# Results for crystals that contain indium: elastic constant C11 and Young's modulus

For 12 crystals that contain indium, we calculated elastic constant C11 and Young's modulus with PBE as implemented in VASP, and the results are collected below.

| crystal | structure | C11 (GPa) | Young's modulus (GPa) |
|---|---|---|---|
| InI | CsCl type | 31 | 16.2 |
| AlIn3Sb3As | R3m | 75 | 55.0 |
| CaIn2SbP | P6_3mc | 74 | 60.0 |
| In4SbP3 | P3m1 | 84 | 62.5 |
| In3NiAg | P3m1 | 92 | 70.7 |
| Ga2InSbP2 | P3m1 | 105 | 83.2 |
| GaIn2P3 | I-4m2 | 119 | 91.2 |
| Zn2In2O5 | P6_3/mmc | 205 | 117.1 |
| ScInN2 | P3m1 | 211 | 128.0 |
| Sc3InB | Pm-3m | 161 | 133.4 |
| GaInN2 | P3m1 | 231 | 178.2 |
| Al2InCuO4 | P-6m2 | 289 | 210.7 |

For the elastic constant C11, the extremes are Al2InCuO4 (289 GPa) and InI (31 GPa). As a rule, crystals with a higher Young's modulus here also have a higher elastic constant C11, though not every pair follows it.

Look at CaIn2SbP and AlIn3Sb3As to see that the rule is not strict: CaIn2SbP has a higher Young's modulus (60.0 GPa against 55.0 GPa), but a lower elastic constant C11 (74 GPa against 75 GPa). The 4 crystals that contain antimony have a mean elastic constant C11 of 84 GPa, and the others one of 167 GPa.